This table holds calculated density of states near the Fermi level and work function for 7 sheets that contain tellurium. The method was r2SCAN, run in VASP 6.6.1. Relaxation of the structures was done first, with PBE+D3(BJ).

```
crystal,form,DOS within 0.2 eV of the Fermi level (states/eV per atom),work function (eV)
TaWTe4,2 layers,0.5,4.992
ZrTeSe,single layer,0.2,4.930
NiTe,2 layers,0.7,4.692
ZrHf2Te3Se3,single layer,0.1,4.896
HfVTe4,2 layers,0.3,5.147
ZrHfVTe6,2 layers,0.4,5.156
Hf2TiTe3Se3,single layer,0.2,4.952
```

Knowing the work function of a crystal in this table says little about its density of states near the Fermi level.